The table lists the density of states near the Fermi level and volume per atom of 7 crystals of space group R-3m that contain germanium, calculated with PBE in GPAW. The mean atomic mass is not a calculated result but follows from the formula.

| crystal | DOS within 0.2 eV of the Fermi level (states/eV per atom) | volume per atom (Å³) | mean atomic mass (u) |
|---|---|---|---|
| CaLi4CdGe2 | 0.2 | 18.07 | 40.7 |
| Mn3Ni3Ge2 | 0.9 | 11.84 | 60.8 |
| TiVGe2 | 0.8 | 16.63 | 61.0 |
| TiNbGe2 | 0.7 | 17.78 | 71.5 |
| TiTaGe2 | 0.6 | 17.81 | 93.5 |
| HfNbGe2 | 0.6 | 19.08 | 104.2 |
| In2AuPtGe2 | 0.4 | 22.03 | 127.8 |

Broadly, volume per atom and density of states near the Fermi level run opposite, so a larger volume per atom usually means a lower density of states near the Fermi level. Compare HfNbGe2 and CaLi4CdGe2: the volume per atom is 19.08 Å³ against 18.07 Å³, so larger for HfNbGe2, but the density of states near the Fermi level of HfNbGe2, 0.6 states/eV per atom, is higher than the 0.2 states/eV per atom of CaLi4CdGe2.